Values of maximum atomic spin moment, degree of spin polarisation near the Fermi level and density of states near the Fermi level for 8 crystals that contain cobalt are given below. They were computed with SIESTA 5.4.2 using PBE. Crystal structures were relaxed with PBEsol before these calculations.

```json
[
  {"crystal": "CoRu2", "structure": "P6_3/mmc", "max. spin moment of an atom (μB)": 1.1, "degree of spin polarisation (%)": 2.64, "DOS within 0.2 eV of the Fermi level (states/eV per atom)": 1.0},
  {"crystal": "CoNi4Cu5", "structure": "P-6m2", "max. spin moment of an atom (μB)": 1.6, "degree of spin polarisation (%)": 24.47, "DOS within 0.2 eV of the Fermi level (states/eV per atom)": 0.9},
  {"crystal": "Li4In2CoAu", "structure": "R3m", "max. spin moment of an atom (μB)": 0.7, "degree of spin polarisation (%)": 29.19, "DOS within 0.2 eV of the Fermi level (states/eV per atom)": 0.6},
  {"crystal": "Co3RuSi4", "structure": "R3", "max. spin moment of an atom (μB)": 0.2, "degree of spin polarisation (%)": 30.26, "DOS within 0.2 eV of the Fermi level (states/eV per atom)": 0.6},
  {"crystal": "Fe2Co3Ni3", "structure": "P-4m2", "max. spin moment of an atom (μB)": 2.8, "degree of spin polarisation (%)": 56.32, "DOS within 0.2 eV of the Fermi level (states/eV per atom)": 0.7},
  {"crystal": "FeCo", "structure": "P2/c", "max. spin moment of an atom (μB)": 2.6, "degree of spin polarisation (%)": 64.16, "DOS within 0.2 eV of the Fermi level (states/eV per atom)": 0.9},
  {"crystal": "ZnCoPb2O4", "structure": "P4/mmm", "max. spin moment of an atom (μB)": 1.9, "degree of spin polarisation (%)": 69.43, "DOS within 0.2 eV of the Fermi level (states/eV per atom)": 0.5},
  {"crystal": "Co4N", "structure": "Pm-3m", "max. spin moment of an atom (μB)": 1.9, "degree of spin polarisation (%)": 81.23, "DOS within 0.2 eV of the Fermi level (states/eV per atom)": 1.3}
]
```

There is no evident relation between density of states near the Fermi level and maximum atomic spin moment among these crystals. The highest density of states near the Fermi level in the table is that of Co4N (1.3 states/eV per atom), the lowest that of ZnCoPb2O4 (0.5 states/eV per atom).